We calculate the band gap, density and mean nearest-neighbour distance of 12 crystals that contain selenium with PBE, using VASP 6.6.1, and collect the values in the table below.

\begin{tabular}{lrrr}
\hline
crystal & band gap (eV) & density (g/cm³) & mean nearest-neighbour distance (Å) \\
\hline
Pd6Bi3SbSe4 (Cm) & 0.000 & 9.03 & 2.583 \\
Au2Ge2Se5 (P-3m1) & 0.000 & 7.99 & 2.739 \\
Pb10TeSeS8 (P-1) & 0.527 & 7.46 & 2.990 \\
Sr2PtSeO6 (I4/m) & 0.147 & 6.99 & 2.128 \\
Fe3Se2S (P-3m1) & 0.000 & 6.62 & 2.419 \\
Sn4Se3S (Pmmm) & 0.000 & 5.69 & 2.984 \\
Zn2SeO (Cmmm) & 0.177 & 5.16 & 2.132 \\
Zn7HgSe4S4 (Pm) & 1.011 & 5.05 & 2.407 \\
MgCr2Se4 (spinel) & 0.807 & 4.74 & 2.558 \\
MgZn5Se6 (Cm) & 1.324 & 4.72 & 2.491 \\
KNbCu2Se4 (Ama2) & 1.448 & 4.40 & 2.571 \\
Rb3TaSe4 (I-42m) & 2.339 & 3.33 & 2.798 \\
\hline
\end{tabular}

The table shows a tendency for the density to decrease as the band gap increases. The tendency does not hold between Pb10TeSeS8 and Sn4Se3S: the band gap is 0.527 eV for Pb10TeSeS8 and 0.000 eV for Sn4Se3S, but the density is 7.46 g/cm³ for Pb10TeSeS8 and 5.69 g/cm³ for Sn4Se3S, so Pb10TeSeS8 has the higher density.

PBE typically overestimates volumes slightly, and the densities are correspondingly slightly low.